We report the Poisson's ratio, longitudinal speed of sound and Young's modulus of 14 crystals of space group Amm2 that contain carbon, calculated at the PBEsol level with the unnamed code.

| crystal | Poisson's ratio | longitudinal speed of sound (km/s) | Young's modulus (GPa) |
|---|---|---|---|
| V3CN2 | 0.273 | 9.4 | 404.63 |
| Nb3CN2 | 0.266 | 8.1 | 409.16 |
| ZrNb3CN3 | 0.255 | 8.1 | 435.09 |
| TiW2CN2 | 0.212 | 7.4 | 611.93 |
| VW2CN2 | 0.231 | 7.4 | 616.77 |
| ZrMo3CN3 | 0.344 | 7.2 | 286.69 |
| NbW2CN2 | 0.246 | 7.2 | 576.16 |
| Ta2VCN2 | 0.264 | 6.9 | 440.45 |
| Ta2MoCN2 | 0.260 | 6.8 | 467.93 |
| Ta2WMoC4 | 0.257 | 6.8 | 502.81 |
| Ta2NbCN2 | 0.262 | 6.7 | 442.14 |
| Ni2BC | 0.414 | 6.7 | 138.66 |
| TaW2CN2 | 0.247 | 6.7 | 587.28 |
| ZrHf3CN3 | 0.231 | 6.5 | 436.97 |

Crystals with a higher Poisson's ratio tend to have a lower Young's modulus. The trend does not hold for Ta2WMoC4 and ZrHf3CN3. Although Ta2WMoC4 has the higher Poisson's ratio (0.257 versus 0.231), its Young's modulus of 502.81 GPa is higher than the 436.97 GPa of ZrHf3CN3.

We see the same departure for Ta2NbCN2 compared with ZrNb3CN3. The Poisson's ratio is higher for Ta2NbCN2 (0.262 against 0.255), yet the Young's modulus is higher for Ta2NbCN2 (442.14 GPa against 435.09 GPa). The Young's modulus shows no steady trend as one element moves down its group (VW2CN2 616.77 GPa, NbW2CN2 576.16 GPa, TaW2CN2 587.28 GPa). At the two ends of the Young's modulus range sit VW2CN2, with 616.77 GPa, and Ni2BC, with 138.66 GPa. The mean Young's modulus comes to 578.99 GPa across the 5 crystals that contain tungsten, and to 384.64 GPa across the others.